This update covers 14 crystals of space group P6_3/mmc that contain copper, with the mean nearest-neighbour distance, density of states near the Fermi level, formation energy and density of each calculated with PBEsol in Quantum ESPRESSO 7.5.

| crystal | mean nearest-neighbour distance (Å) | DOS within 0.2 eV of the Fermi level (states/eV per atom) | formation energy (eV/atom) | density (g/cm³) |
|---|---|---|---|---|
| SrCuP | 2.61 | 0.1 | -0.8558 | 5.0 |
| KCuP | 2.62 | 0.6 | -0.2273 | 3.4 |
| Cu3Ge | 2.56 | 0.3 | -0.0306 | 9.0 |
| InCu2 | 2.56 | 0.2 | 0.0639 | 9.2 |
| AlCu3 | 2.55 | 0.3 | -0.2017 | 7.6 |
| Cu3Ir | 2.56 | 0.9 | 0.1620 | 13.2 |
| LiCdCu2 | 2.50 | 0.3 | -0.0002 | 7.0 |
| CaCuP | 2.54 | 0.2 | -0.9034 | 4.2 |
| Cu3Au | 2.56 | 0.3 | -0.0378 | 12.6 |
| CuAu2 | 2.60 | 0.3 | 0.0027 | 16.6 |
| BaCuP | 2.69 | 0.2 | -0.7740 | 5.7 |
| TlCuO2 | 1.92 | 0.7 | -0.5850 | 8.2 |
| Cu3Pd | 2.55 | 0.3 | -0.0904 | 10.1 |
| Cu3Sn | 2.60 | 0.3 | -0.0229 | 9.3 |

On the whole, the density follows the formation energy upward, although some crystals may not fit the trend. Compare LiCdCu2 with Cu3Pd. The formation energy is higher for LiCdCu2 (-0.0002 eV/atom against -0.0904 eV/atom), but the density of LiCdCu2 is lower (7.0 g/cm³ against 10.1 g/cm³). None of the other crystals reaches the formation energy of Cu3Ir, which is 0.1620 eV/atom, and none goes below that of CaCuP, which is -0.9034 eV/atom. If we take only the 4 crystals that contain phosphorus, their mean formation energy is -0.6901 eV/atom, while the rest of the table averages -0.0740 eV/atom.